## Data for crystals of space group Imm2: density and volume per atom

Calculations with PET-OMAD-S in UPET 0.3.1 were performed for 15 crystals of space group Imm2, and the resulting density and volume per atom are collected in the table below. The mean atomic mass in the table is not a result of the calculations but follows from the formula.

```
crystal     density (g/cm³)  mean atomic mass (u)  volume per atom (Å³)
TaMoN2                12.38                  76.2                  10.2
Zr2Hf2CN3             10.44                  74.2                  11.8
Pd3PtSiGe3            10.43                  95.0                  15.1
HfTiS2                 7.73                  72.6                  15.6
GeSn2Pb2               6.92                 144.9                  34.8
NbVAsP                 6.87                  62.4                  15.1
GaIn2N3                6.73                  56.9                  14.0
Cd2HgTe3               6.51                 134.7                  34.4
YAlInN3                6.40                  45.5                  11.8
LaSc3InN5              5.95                  45.9                  12.8
BeCd2Te3               5.76                 102.8                  29.6
Al2BAs3                4.11                  48.3                  19.5
Al3SbAsP               3.57                  51.4                  23.9
Al4GaIn2P7             3.41                  44.6                  21.7
AlB2PN2                2.30                  17.9                  12.9
```

The lowest density is obtained for AlB2PN2, with 2.30 g/cm³, and the highest for TaMoN2, with 12.38 g/cm³. A higher mean atomic mass tends to go with a higher density in this table. BeCd2Te3 and NbVAsP run against this tendency. Although BeCd2Te3 has the higher mean atomic mass (102.8 u, compared with 62.4 u for NbVAsP), its density of 5.76 g/cm³ is lower than the 6.87 g/cm³ of NbVAsP. The lower density of BeCd2Te3 compared with NbVAsP results from the room taken up by its atoms: the volume per atom is 29.6 Å³ for BeCd2Te3 against 15.1 Å³ for NbVAsP. The mean atomic mass of BeCd2Te3 is in fact larger, but density is mass per volume, and the difference in volume is the greater effect. Averaged over the 5 crystals that contain aluminium, the density is 3.96 g/cm³, and averaged over the others, 7.97 g/cm³.